For 12 crystals of four elements, the density of states near the Fermi level, volume per atom, formation energy and density given here were computed at the PBEsol level using VASP 6.6.1.

| crystal | DOS within 0.2 eV of the Fermi level (states/eV per atom) | volume per atom (Å³) | formation energy (eV/atom) | density (g/cm³) |
|---|---|---|---|---|
| La2ScVO6 (P4/mmm) | 0.288 | 12.29 | −3.214 | 6.344 |
| BaSrCuO3 (Imm2) | 0.119 | 15.66 | −2.080 | 5.946 |
| LuVPb2O6 (P4/mmm) | 0.165 | 13.30 | −2.037 | 9.192 |
| SrCaCd2O4 (P4/mmm) | 0.100 | 14.94 | −1.777 | 5.788 |
| Hf2TiCN2 (P-3m1) | 0.331 | 10.99 | −1.645 | 11.205 |
| Zr2TiTaN2 (Amm2) | 0.438 | 14.16 | −1.310 | 8.587 |
| LaPt2GeAs (Pmm2) | 0.518 | 19.17 | −0.974 | 11.721 |
| NiPtIr2Ge4 (Pm) | 0.218 | 15.15 | −0.413 | 12.724 |
| In2Au2SnSb (P-4m2) | 0.397 | 24.36 | −0.153 | 9.817 |
| CdHg3Te3Se (P4/mmm) | 0.511 | 26.13 | −0.117 | 9.342 |
| Cr4MoAs4C (P3m1) | 0.696 | 12.83 | −0.047 | 7.967 |
| TiCuAgW (P4mm) | 0.992 | 14.96 | 0.214 | 11.185 |

Taken as a whole, the entries with a higher formation energy also show a higher density of states near the Fermi level in most cases. One departure concerns SrCaCd2O4 and La2ScVO6. The formation energy is −1.777 eV/atom for SrCaCd2O4 and −3.214 eV/atom for La2ScVO6, while the density of states near the Fermi level is 0.100 states/eV per atom and 0.288 states/eV per atom respectively, so the density of states near the Fermi level of SrCaCd2O4 is lower despite the higher formation energy.